## Computed effective electron masses of crystals of space group C2

We compute the effective electron masses of 8 crystals of space group C2 with rSCAN, using VASP, and collect the results in the table. We take the crystal structures as relaxed with r2SCAN and do not relax them again. The formula alone fixes the mean atomic mass, so the calculations do not affect it.

| crystal | electron mass (mₑ) | mean atomic mass (u) |
|---|---|---|
| Cd4Hg2Te4SeS | 0.05 | 122.7 |
| AlGa2Ag3Se6 | 0.10 | 80.3 |
| Al2GaAg3Se6 | 0.13 | 76.8 |
| ScGa2In3N6 | 0.15 | 51.1 |
| In2CdSe2S2 | 0.18 | 80.6 |
| ScAl2In3N6 | 0.21 | 44.0 |
| ScIn3Bi2N6 | 0.28 | 74.3 |
| HfSi3Ge2N8 | 0.45 | 37.1 |

Where the effective electron mass is larger, the mean atomic mass is usually lower. An exception is In2CdSe2S2, whose effective electron mass of 0.18 mₑ is larger than that of Al2GaAg3Se6 (0.13 mₑ), while its mean atomic mass, 80.6 u, is higher than that of Al2GaAg3Se6, 76.8 u. For the 4 crystals that contain selenium, the mean effective electron mass is 0.12 mₑ, while the remaining crystals average 0.27 mₑ.